We calculated the mean nearest-neighbour distance, band gap and density for 7 crystals that contain tellurium, using RPBE in Quantum ESPRESSO, and collected the results in the table that follows. Unlike the other columns, the mean atomic mass follows from the formula alone.

```
crystal     structure  mean nearest-neighbour distance (Å)  band gap (eV)  mean atomic mass (u)  density (g/cm³)
P2Te         P6_3/mmc                                2.353            0.0                  63.2             3.86
ZnTe      zinc blende                                2.713            1.0                  96.5             5.21
Y2TeO2         I4/mmm                                2.508            1.1                  67.5             5.62
La2TeO2        I4/mmm                                2.653            2.1                  87.5             6.25
SnPbTeSe       P4/mmm                                3.194            0.0                 133.1             6.70
Zr2TeN           Pmm2                                2.546            0.0                  81.0             7.13
CdPbTeSe          R3m                                3.048            0.3                 131.5             7.19
```

SnPbTeSe comes out with the largest mean nearest-neighbour distance in the table, 3.194 Å, while P2Te has the smallest, 2.353 Å. If you list the crystals by mean atomic mass, the mean nearest-neighbour distances come out in the same order without a single exception.